**Maximum gap near the Fermi level, outward shift of the neighbours and maximum shift of a host atom of point defects in crystals that contain iodine**

The maximum gap near the Fermi level, outward shift of the neighbours and maximum shift of a host atom given here for 6 point defects in crystals that contain iodine are results of PBE calculations carried out with Quantum ESPRESSO.

| crystal | crystal structure | defect | max. gap near the Fermi level (eV) | mean outward shift of neighbours (Å) | max. shift of a host atom (Å) |
|---|---|---|---|---|---|
| Cs4I3Br | Im-3m | I-on-Br antisite, cell of 32 atoms | 3.8 | 0.070 | 0.07 |
| SrI2 | fluorite | Sr vacancy, cell of 23 atoms | 3.1 | 0.111 | 0.11 |
| Y3C2I | P-3m1 | Y vacancy (6-fold site), cell of 23 atoms | 0.4 | 0.127 | 0.13 |
| LiIO3 | P6_3 | Li vacancy, cell of 29 atoms | 3.4 | 0.149 | 0.55 |
| Cs2HgPdI6 | I4/mmm | Hg vacancy, cell of 39 atoms | 0.3 | 0.625 | 0.63 |
| LiPbIO | C2/m | I vacancy, cell of 23 atoms | 2.2 | 0.380 | 0.65 |

- Where the outward shift of the neighbours is larger, the maximum shift of a host atom is usually larger too.
- The Hg vacancy in Cs2HgPdI6 does not follow this tendency. Compared with the I vacancy in LiPbIO, it has the larger outward shift of the neighbours (0.625 Å against 0.380 Å), but the smaller maximum shift of a host atom (0.63 Å against 0.65 Å).
- An outward shift of the neighbours of 0.625 Å is calculated for the Hg vacancy in Cs2HgPdI6, the largest value in the table. The smallest, 0.070 Å, belongs to the I-on-Br antisite in Cs4I3Br.